**A table of work function and density of states near the Fermi level for films with (110) faces**

This table gives calculated values of work function and density of states near the Fermi level for 10 films with (110) faces. The calculations were done with optB86b-vdW in VASP 6.6.1. Note for beginners: the structures were not relaxed with the same method. That step was done beforehand with PBE.

```
crystal	crystal structure	film	work function (eV)	DOS within 0.2 eV of the Fermi level (states/eV per atom)
AlRh(110)	CsCl type	8.5 Å	4.997	0.42
AlNi(110)	CsCl type	12.3 Å	4.923	0.49
AlFe(110)	CsCl type	6.1 Å	4.868	1.31
Al2NiCu(110)	P4/mmm	4.1 Å	4.822	0.36
Mo(110)	bcc	15.7 Å	4.753	0.80
WSiGe(110)	I4mm	11.6 Å	4.548	0.64
ZnRuB4(110)	Pmm2	9.8 Å	4.474	0.25
TiVSi4(110)	F222	8.1 Å	4.320	0.67
ScCu(110)	CsCl type	4.6 Å	3.656	1.10
ZrC(110)	rock salt	10.0 Å	3.502	0.33
```

Sorting the table by work function does not put the density of states near the Fermi level into any recognisable order. The density of states near the Fermi level ranges from 0.25 states/eV per atom for ZnRuB4(110) up to 1.31 states/eV per atom for AlFe(110). Although AlFe(110) and Al2NiCu(110) are almost level in work function (4.868 eV against 4.822 eV), the density of states near the Fermi level of AlFe(110) is 1.31 states/eV per atom and that of Al2NiCu(110) is 0.36 states/eV per atom.